## Point defects in crystals that contain oxygen: maximum atomic spin moment, maximum gap near the Fermi level, change in volume per atom and distance to the site's neighbours

For this table we took 7 point defects in crystals that contain oxygen and ran r2SCAN calculations in the unnamed code to get their maximum atomic spin moment, maximum gap near the Fermi level, change in volume per atom and distance to the site's neighbours.

| crystal | crystal structure | defect | max. spin moment of an atom (μB) | max. gap near the Fermi level (eV) | change in volume (%) | mean distance to neighbours (Å) |
|---|---|---|---|---|---|---|
| Ta2O5 | Pmmn | 25% Zr | 0.252 | 2.16 | 3.4 | 2.0909 |
| Al2O3 | Pbcn | Cd-doped, cell of 40 atoms | 0.208 | 5.32 | 3.1 | 2.1712 |
| SrSnO3 | Pnma | 25% In | 0.117 | 2.77 | 2.1 | 2.1362 |
| Li2TaNbO6 | R3 | Zr-doped, cell of 40 atoms | 0.121 | 3.93 | 1.3 | 2.0882 |
| TiO2 | I4_1/amd | Zn-doped, cell of 30 atoms | 0.149 | 2.56 | 0.8 | 2.0398 |
| Na2BiSbO4 | C2 | N-doped, cell of 32 atoms | 0.313 | 0.74 | 0.2 | 2.2404 |
| Y2O3 | Ia-3 | Pd-doped, cell of 40 atoms | 0.574 | 1.65 | −1.2 | 2.1968 |

Looking down the maximum atomic spin moment column, Pd-doped Y2O3 came out on top with 0.574 μB, while SrSnO3 with 25% In was at the other end with 0.117 μB. When we lined up maximum gap near the Fermi level against maximum atomic spin moment, the crystals with a larger maximum gap near the Fermi level mostly had a smaller maximum atomic spin moment, though not in every case. One exception was Cd-doped Al2O3 against SrSnO3 with 25% In. Cd-doped Al2O3 had the larger maximum gap near the Fermi level (5.32 eV against 2.77 eV), yet its maximum atomic spin moment was larger, 0.208 μB against 0.117 μB.